# Calculated volume per atom and minimum direct gap of crystals that contain phosphorus

The following table gives volume per atom and minimum direct gap for 10 crystals that contain phosphorus. The values were obtained with r2SCAN-L, as implemented in VASP 6.6.1.

| crystal | volume per atom (Å³) | minimum direct gap (eV) |
|---|---|---|
| Li3PO4 (I-42m) | 9.471 | 7.0 |
| PNO (I2_12_12_1) | 12.341 | 5.9 |
| AlP (zinc blende) | 20.295 | 3.7 |
| CuPN2 (I-42d) | 9.645 | 2.2 |
| AlP (P4_2/mnm) | 21.230 | 2.1 |
| AlGa2InP4 (P-42m) | 21.578 | 1.7 |
| BaPH (R3m) | 24.437 | 1.4 |
| CdGeP2 (I-42d) | 22.701 | 1.0 |
| Cu3P (ReO3 type) | 20.884 | 0.7 |
| ZnSnAsP (R3m) | 24.078 | 0.2 |

Crystals with a larger volume per atom mostly have a smaller minimum direct gap. The tendency fails for AlGa2InP4 and Cu3P. Although AlGa2InP4 has the larger volume per atom, 21.578 Å³ against 20.884 Å³, its minimum direct gap of 1.7 eV is larger than the 0.7 eV of Cu3P. The volume per atom hardly distinguishes Li3PO4 from CuPN2, at 9.471 Å³ and 9.645 Å³. The minimum direct gap, at 7.0 eV and 2.2 eV, does. Li3PO4 shows the largest minimum direct gap in the table, 7.0 eV, while ZnSnAsP shows the smallest, 0.2 eV.